Calculations with CHGNet 0.3.0+D3(BJ), performed in the chgnet package, provide the distance to the site's neighbours and change in volume per atom of the 10 point defects in crystals that contain fluorine gathered in the following table.

\begin{tabular}{lrrrr}
\hline
crystal & crystal structure & defect & mean distance to neighbours (Å) & change in volume (\%) \\
\hline
BiF5 & I4/m & Hf-doped, cell of 24 atoms & 2.020 & -4.27 \\
BaAlBO3F2 & P-62c & 16.7\% La & 2.744 & -2.50 \\
BiTeF & P6\_3mc & As-doped, cell of 24 atoms & 2.888 & -1.92 \\
BaAgSeF & P4/nmm & Sr-doped, cell of 32 atoms & 2.484 & -1.47 \\
KMnF3 & cubic perovskite & Sr-doped, cell of 40 atoms & 2.821 & 0.68 \\
BaClF & P4/nmm & Br-doped, cell of 24 atoms & 3.365 & 1.14 \\
AsPN2F4 & Cm & C-doped, cell of 24 atoms & 1.757 & 1.34 \\
Na2CaOF2 & P4/mmm & K-doped, +1\% biaxial strain in the (001) plane, cell of 24 atoms & 2.492 & 2.81 \\
KNiF3 & cubic perovskite & Au-doped, cell of 30 atoms & 2.285 & 5.09 \\
BaMgF4 & Cmc2\_1 & 12.5\% Cl & 2.367 & 9.83 \\
\hline
\end{tabular}

At one end of the range stands Br-doped BaClF, with a distance to the site's neighbours of 3.365 Å, and at the other C-doped AsPN2F4, with 1.757 Å. Within this table, the change in volume per atom and the distance to the site's neighbours show no clear relation to each other.